Calculations with SevenNet-l3i5 in SevenNet gave the Debye temperature and volume per atom of the 8 crystals of space group Immm listed here.

```json
[
  {"crystal": "RuSi3O8", "elastic Debye temperature (K)": 871.7, "volume per atom (Å³)": 8.8},
  {"crystal": "Hf3V2N5", "elastic Debye temperature (K)": 422.9, "volume per atom (Å³)": 10.7},
  {"crystal": "Ru3WO8", "elastic Debye temperature (K)": 431.6, "volume per atom (Å³)": 11.2},
  {"crystal": "Mg3ZnF8", "elastic Debye temperature (K)": 531.1, "volume per atom (Å³)": 11.5},
  {"crystal": "MgZn3F8", "elastic Debye temperature (K)": 425.2, "volume per atom (Å³)": 12.0},
  {"crystal": "Ni2Pd", "elastic Debye temperature (K)": 344.4, "volume per atom (Å³)": 12.5},
  {"crystal": "Hf3WO8", "elastic Debye temperature (K)": 386.9, "volume per atom (Å³)": 12.7},
  {"crystal": "Sr2PdSe3", "elastic Debye temperature (K)": 215.8, "volume per atom (Å³)": 27.9}
]
```

The calculated Debye temperature was highest for RuSi3O8 (871.7 K) and lowest for Sr2PdSe3 (215.8 K). A higher Debye temperature generally went together with a smaller volume per atom. Mg3ZnF8 and Hf3V2N5 did not follow this tendency. Mg3ZnF8 had the higher Debye temperature of the two (531.1 K against 422.9 K), but its volume per atom of 11.5 Å³ was larger than the 10.7 Å³ of Hf3V2N5. Averaged over the 3 crystals that contain oxygen, the Debye temperature was 563.4 K. For the remaining crystals the mean was 387.9 K.